We ran r2SCAN calculations in VASP 6.6.1 for 11 crystals of the CsCl type and report their degree of spin polarisation near the Fermi level and Fermi velocity in the following table. All structures were first relaxed with PBEsol and then used as they were.

\begin{tabular}{lrr}
\hline
crystal & degree of spin polarisation (\%) & mean Fermi velocity (×10⁵ m/s) \\
\hline
TmZn & 84.18 & 0.955 \\
SmCd & 84.69 & 1.000 \\
NiCu & 69.24 & 2.064 \\
AlFe & 81.46 & 3.214 \\
CoNi & 75.30 & 3.547 \\
MnNi & 43.31 & 3.968 \\
MnFe & 42.40 & 4.016 \\
TiCu & 12.00 & 4.021 \\
MnW & 60.29 & 4.326 \\
GdZn & 15.05 & 4.654 \\
GdCu & 15.47 & 4.923 \\
\hline
\end{tabular}

At the top of the range in degree of spin polarisation near the Fermi level sits SmCd with 84.69 %, and at the bottom TiCu with 12.00 %. In most cases, the crystal with the higher Fermi velocity has the lower degree of spin polarisation near the Fermi level. An example that does not fit is MnW, whose Fermi velocity (4.326 ×10⁵ m/s) is higher than that of MnFe (4.016 ×10⁵ m/s), although its degree of spin polarisation near the Fermi level (60.29 %) is higher than that of MnFe (42.40 %). Likewise, GdCu has a higher Fermi velocity than TiCu, at 4.923 ×10⁵ m/s compared with 4.021 ×10⁵ m/s, and still its degree of spin polarisation near the Fermi level is higher, with 15.47 % for GdCu against 12.00 % for TiCu. If we take only the 3 crystals that contain copper, the mean degree of spin polarisation near the Fermi level is 32.24 %, compared with 60.84 % for the remaining ones. Compare MnNi (Fermi velocity 3.968 ×10⁵ m/s, degree of spin polarisation near the Fermi level 43.31 %) with TiCu (Fermi velocity 4.021 ×10⁵ m/s, degree of spin polarisation near the Fermi level 12.00 %): close in the first, clearly apart in the second.